Films that contain oxygen and their calculated minimum direct gap and electron affinity

We used GPAW with PBE0@PBE to calculate the minimum direct gap and electron affinity of 10 films that contain oxygen, and the table summarizes what came out. All structures were relaxed with PBEsol before these calculations.

| crystal | crystal structure | film | minimum direct gap (eV) | electron affinity (eV) |
|---|---|---|---|---|
| SnSiO4(110) | C222_1 | 5.1 Å | 5.421 | 4.78 |
| GeO2(100) | P4_12_12 | 5.0 Å | 6.297 | 3.95 |
| MgZnO2(11-20) | R-3m | 6.0 Å | 3.512 | 3.18 |
| MgWO4(110) | I4_1/amd | 4.8 Å | 5.965 | 3.00 |
| CO2(0001) | P3_121 | 6.1 Å | 8.314 | 2.89 |
| Al2O3(11-20) | R-3c | 9.6 Å | 5.803 | 2.88 |
| MgO(110) | rock salt | 8.9 Å | 4.393 | 1.99 |
| HfO2(100) | I4_1/amd | 7.9 Å | 7.183 | 1.54 |
| LaYO3(010) | P2_1/m | 7.5 Å | 5.263 | 0.79 |
| Li2CO3(001) | C2/c | 5.6 Å | 7.540 | 0.45 |

- At one end of the range sits CO2(0001), whose minimum direct gap is 8.314 eV, and at the other end sits MgZnO2(11-20), with 3.512 eV.
- We see no clear connection between the minimum direct gap and the electron affinity among these crystals.
- For the 3 crystals that contain magnesium, the mean minimum direct gap comes to 4.623 eV, and for the rest it comes to 6.546 eV.